Table of outward shift of the neighbours and maximum gap near the Fermi level for nitrogen vacancies in crystals that contain nitrogen

Below you will find 14 nitrogen vacancies in crystals that contain nitrogen, each with its outward shift of the neighbours and maximum gap near the Fermi level as calculated in Quantum ESPRESSO with PBE.

```
crystal	crystal structure	defect	mean outward shift of neighbours (Å)	max. gap near the Fermi level (eV)
SiGe5N8	Pm	N vacancy (site 3 of 8), cell of 27 atoms	-0.11	0.442
GaIn3N4	Pm	N vacancy (site 3 of 8), cell of 31 atoms	0.07	0.543
YSc4N5	Immm	N vacancy (site 3 of 3), cell of 29 atoms	0.10	0.568
Y2Sc2AlN5	Cm	N vacancy (next to 2 Al, 3 Sc and 1 Y), cell of 29 atoms	0.09	0.586
Ge2SiN4	P2_1/m	N vacancy (site 3 of 4), cell of 27 atoms	-0.08	0.718
Ga5InN6	P3m1	N vacancy (site 5 of 6), cell of 35 atoms	-0.06	0.806
InN	zinc blende	N vacancy, cell of 31 atoms	-0.03	0.932
TaNO	P2_1/c	N vacancy, cell of 23 atoms	0.01	0.996
LiPN2	I-42d	N vacancy, cell of 31 atoms	0.00	1.457
Ga3InN4	Pm	N vacancy (site 4 of 4), cell of 31 atoms	-0.07	1.830
Al2InN3	Cm	N vacancy (site 5 of 6), cell of 35 atoms	0.01	2.154
GaAlN2	P3m1	N vacancy (next to 3 Al and 1 Ga), cell of 35 atoms	-0.01	2.474
AlN	zinc blende	N vacancy, cell of 53 atoms	0.01	2.639
BN	I-4m2	N vacancy, −2% biaxial strain in the (001) plane, cell of 31 atoms	0.00	2.780
```

Of the crystals in the table, the N vacancy in YSc4N5 has the largest outward shift of the neighbours (0.10 Å) and the N vacancy in SiGe5N8 the smallest outward shift of the neighbours (-0.11 Å). The maximum gap near the Fermi level does not follow the outward shift of the neighbours in any obvious way in this set.